Below are 8 films that contain nickel. For each, the table gives density of states near the Fermi level and work function, calculated with rev-vdW-DF2 in VASP 6.6.1. The structures were relaxed beforehand with r2SCAN, a different method.

\begin{tabular}{lrrrr}
\hline
crystal & crystal structure & film & DOS within 0.2 eV of the Fermi level (states/eV per atom) & work function (eV) \\
\hline
VNi2(100) & Immm & 5.0 Å & 1.50 & 4.637 \\
NiGe(100) & Pnma & 10.6 Å & 0.45 & 4.836 \\
Ni2SiGe(001) & P2\_1/m & 5.7 Å & 0.48 & 4.559 \\
FeCo4Ni4(001) & I4/mmm & 6.9 Å & 1.39 & 4.985 \\
NiIrSi4(11-20) & R-3m & 3.9 Å & 0.45 & 4.894 \\
Ni4Mo(101) & I4/m & 11.9 Å & 1.02 & 5.005 \\
YAl3Ni(010) & Pnma & 4.0 Å & 0.97 & 3.973 \\
Al4CoNiRu2(100) & I4/mmm & 10.4 Å & 0.64 & 5.006 \\
\hline
\end{tabular}

Compare density of states near the Fermi level with work function. No clear pattern emerges in this table. At the top of the range is Al4CoNiRu2(100), with the largest work function: 5.006 eV. At the bottom is YAl3Ni(010), with 3.973 eV.